# Densities of states near the Fermi level for crystals that contain titanium

The following 20 crystals that contain titanium are listed with their densities of states near the Fermi level, as calculated in VASP with r2SCAN+rVV10. Before these calculations, all structures had been relaxed with rev-vdW-DF2. Mean atomic mass is fixed by the formula and is not a calculated quantity.

| crystal | structure | mean atomic mass (u) | DOS within 0.2 eV of the Fermi level (states/eV per atom) |
|---|---|---|---|
| Ti2Ge2Te5 | P-3m1 | 97.7 | 0.685 |
| Ti2Te2C | I4/mmm | 72.6 | 0.650 |
| Ti2TeCl2O | Pmm2 | 51.7 | 0.550 |
| TiTaTe2Se2 | P3m1 | 107.0 | 0.537 |
| Ti2AlFeO6 | Pmm2 | 27.5 | 0.522 |
| Ti2Ge2SnC | P3m1 | 62.0 | 0.516 |
| TiWTe2Se2 | P-6m2 | 107.5 | 0.484 |
| TiPtTe2Se2 | P-3m1 | 109.3 | 0.476 |
| TiSiSnC | R3m | 51.7 | 0.469 |
| TiPdTe4 | P-3m1 | 110.8 | 0.441 |
| TiTeS | P3m1 | 69.2 | 0.426 |
| TiSi2C3 | Imm2 | 23.3 | 0.395 |
| TiTaPb2O6 | P4/mmm | 73.9 | 0.299 |
| TiWSe2S2 | P3m1 | 75.6 | 0.294 |
| TiNbPb2O6 | Pmm2 | 65.1 | 0.249 |
| TiMoTe4 | P-6m2 | 109.0 | 0.228 |
| TiSe2 | CdI2 type | 68.6 | 0.217 |
| Ti3Se5S | P3m1 | 63.4 | 0.209 |
| TiSeS | P3m1 | 53.0 | 0.164 |
| Ti2SeS3 | P3m1 | 45.1 | 0.139 |

For these crystals, density of states near the Fermi level and mean atomic mass are not related in any evident way.